## Films that contain tin and their density of states near the Fermi level and maximum atomic spin moment

Each row is one of 7 films that contain tin, and the columns give its density of states near the Fermi level and maximum atomic spin moment as calculated with PBE using CP2K. All structures had first been relaxed with a separate method, PBEsol.

| crystal | crystal structure | film | DOS within 0.2 eV of the Fermi level (states/eV per atom) | max. spin moment of an atom (μB) |
|---|---|---|---|---|
| GaFe6Sn(0001) | – | 8 Å, Ga at the surface | 0.85 | 2.7 |
| MnSn2(101) | I4/mcm | 8.2 Å | 0.64 | 3.3 |
| NiSnTe2(001) | – | 13 Å, Ni at the surface | 0.86 | 0.0 |
| Ti3Sn(110) | Fm-3m | 9.2 Å | 1.31 | 0.0 |
| Fe6SiSn(0001) | – | 8 Å, Si at the surface | 0.78 | 2.7 |
| Mn3Sn(0001) | P6_3/mmc | 4.2 Å | 1.19 | 3.2 |
| MnNi2Sn(110) | Heusler | 6.3 Å | 0.57 | 4.2 |

In most cases a crystal with a higher density of states near the Fermi level than another has a smaller maximum atomic spin moment. Not every pair follows this. For Mn3Sn(0001) and GaFe6Sn(0001) the density of states near the Fermi level is 1.19 states/eV per atom and 0.85 states/eV per atom, and the maximum atomic spin moment is 3.2 μB and 2.7 μB, so Mn3Sn(0001) has the higher density of states near the Fermi level but the larger maximum atomic spin moment.